Below, the formation energy and lattice parameter a of 15 crystals of space group F-43m that contain oxygen are shown. These values were obtained from MACE-MPA-0+D3(BJ) calculations in MACE.

| crystal | formation energy (eV/atom) | a (Å) |
|---|---|---|
| Cu8Se3O | 0.1736 | 9.87 |
| MgZnGa4O8 | −2.1856 | 8.40 |
| SiGeO4 | −2.3125 | 7.71 |
| BaTaSbO6 | −2.5428 | 8.00 |
| SrTaSbO6 | −2.5819 | 7.92 |
| LiHfTiBiO6 | −2.6094 | 7.95 |
| KHfTiBiO6 | −2.6782 | 8.00 |
| BaSrZrPbO6 | −2.6795 | 8.49 |
| MgHfTiPbO6 | −2.6825 | 7.97 |
| Mg4SiSnO8 | −2.7197 | 8.40 |
| SrLaNbZnO6 | −2.8382 | 8.03 |
| SrCaHfSnO6 | −3.0006 | 8.15 |
| BaMgHfTiO6 | −3.0977 | 8.02 |
| HfSiO4 | −3.1469 | 8.23 |
| MgSc4ZnO8 | −3.3092 | 8.76 |

No clear tendency links the formation energy to the lattice parameter a in these data. These results do not establish that all of the crystals can be made. Some exist only on paper.